The table below lists minimum direct gaps for 18 crystals that contain selenium, calculated with LDA in VASP. All structures had been relaxed with rVV10 before these calculations. Mean atomic mass is taken from the formula and is not an output of the calculations. Calculations like these say nothing about whether every crystal here can be made, and some are known only on paper.

| crystal | structure | minimum direct gap (eV) | mean atomic mass (u) |
|---|---|---|---|
| Zr3TiSe3S5 | P3m1 | 0.2 | 60 |
| Zr3Se2S4 | P-3m1 | 0.9 | 62 |
| Ge2SeS | P2_1/m | 1.0 | 64 |
| PbSeO3 | P2_1/m | 2.7 | 67 |
| Sn3Se2S4 | P-3m1 | 0.8 | 71 |
| Sc2TeSe2 | R-3m | 1.3 | 75 |
| ZrSn3Se8 | P-3m1 | 0.7 | 90 |
| Ge3Sn3Te3SeS2 | Cm | 0.5 | 92 |
| SnSe | Pnma | 0.8 | 99 |
| WMo3Te4Se4 | P3m1 | 0.9 | 108 |
| WSe2 | P6_3/mmc | 1.4 | 114 |
| WMo3Te6Se2 | Imm2 | 0.7 | 116 |
| Bi4Se3S3 | Pm | 1.0 | 117 |
| W2TeSe3 | C2/m | 1.1 | 122 |
| W2TeSe3 | Imm2 | 0.9 | 122 |
| W2TeSe3 | P-3m1 | 1.2 | 122 |
| Sn3Pb3Te3SeS2 | Cm | 0.3 | 125 |
| WTeSe | P6_3mc | 1.2 | 130 |

The data show no consistent pattern between mean atomic mass and minimum direct gap. Minimum direct gap is largest for PbSeO3 (2.7 eV) and smallest for Zr3TiSe3S5 (0.2 eV). The 7 crystals that contain sulfur have a mean minimum direct gap of 0.7 eV. The others average 1.2 eV.